Computed heat capacity at 300 K, Grüneisen parameter, shear modulus and density across crystals of space group R-3c

Each of the 17 crystals of space group R-3c in the table was calculated with PET-OMAD-S in UPET, and the columns give the resulting heat capacity at 300 K, Grüneisen parameter, shear modulus and density.

```
crystal  isobaric heat capacity at 300 K (J/(K·mol of atoms))  Grüneisen parameter at 300 K  shear modulus (GPa)  density (g/cm³)
In2Se3                                                   24.4                           1.2                   17              6.1
InF3                                                     21.9                           0.6                   20              4.7
LuBSe3                                                   22.4                           1.6                   22              5.9
In2S3                                                    23.4                           1.3                   24              4.9
LuBO3                                                    17.7                           1.3                   31              6.7
LiNO3                                                    16.7                           1.7                   32              2.4
AlCl3                                                    23.0                           1.2                   34              2.8
Al2Se3                                                   23.3                           1.3                   40              4.7
GaF3                                                     20.9                           0.7                   44              4.4
Al2S3                                                    21.6                           1.2                   53              2.9
Ti2O3                                                    20.0                           1.3                   53              4.7
AlF3                                                     19.1                           0.7                   58              3.1
InBO3                                                    16.3                           0.8                   74              5.5
Ga2O3                                                    19.1                           1.4                   93              6.4
Rh2O3                                                    18.2                           1.3                  101              8.1
GaBO3                                                    15.8                           1.3                  104              5.0
Al2O3                                                    16.3                           1.3                  153              4.0
```

Of all entries, Al2O3 has the highest shear modulus, 153 GPa, and In2Se3 the lowest, 17 GPa. Most crystals with a higher heat capacity at 300 K show a lower shear modulus, although the pattern is not strict. Al2S3 has a higher heat capacity at 300 K than LuBO3 (21.6 J/(K·mol of atoms) against 17.7 J/(K·mol of atoms)), yet its shear modulus is higher: 53 GPa against 31 GPa. Replacing one element by the next in its group lowers the shear modulus at each step: AlF3 58 GPa, GaF3 44 GPa, InF3 20 GPa. A mean shear modulus of 80 GPa holds for the 8 crystals that contain oxygen, and a mean of 35 GPa for all others.